The table below gives the work function and surface energy of 16 films that contain nitrogen, calculated with PBE in VASP 6.6.1.

| crystal | crystal structure | film | work function (eV) | surface energy (J/m²) |
|---|---|---|---|---|
| Zr2NbN3(010) | Immm | 6.8 Å | 2.465 | 1.3 |
| ZrTi7N4(010) | Amm2 | 3.5 Å | 3.728 | 2.2 |
| Hf4CN(010) | Cmmm | 11.4 Å | 3.425 | 2.1 |
| NbN(11-20) | WC type | 8.9 Å | 4.071 | 2.9 |
| Zr2CN(10-10) | P-3m1 | 11.2 Å | 3.047 | 2.3 |
| Al4GaN5(100) | C2/m | 12.6 Å | 5.090 | 3.8 |
| TaNbN2(11-20) | P-6m2 | 4.4 Å | 4.000 | 3.0 |
| TiMoN2(11-20) | P-6m2 | 5.7 Å | 3.983 | 2.6 |
| ZrMoN2(11-20) | P-6m2 | 7.3 Å | 2.816 | 1.3 |
| Hf5CN4(001) | I4/m | 9.1 Å | 2.348 | 1.5 |
| ZrRuN2(11-20) | R-3m | 8.3 Å | 3.946 | 2.8 |
| HfTiN2(100) | P4/nmm | 9.4 Å | 3.472 | 2.5 |
| Ti5CN4(010) | Immm | 6.4 Å | 3.092 | 1.3 |
| ScInN2(110) | P4/mmm | 4.6 Å | 3.872 | 0.8 |
| Hf2TiCN2(10-10) | P-3m1 | 5.5 Å | 3.665 | 2.7 |
| Zr2Ti3N5(100) | C2/m | 18.0 Å | 3.646 | 2.5 |

The values of surface energy span the interval between ScInN2(110), with 0.8 J/m², and Al4GaN5(100), with 3.8 J/m². Crystals with a larger work function tend to have a higher surface energy as well. The tendency does not hold for ScInN2(110) and Zr2CN(10-10). Here the crystal with the larger work function, ScInN2(110) (3.872 eV against 3.047 eV), has the lower surface energy (0.8 J/m² against 2.3 J/m²).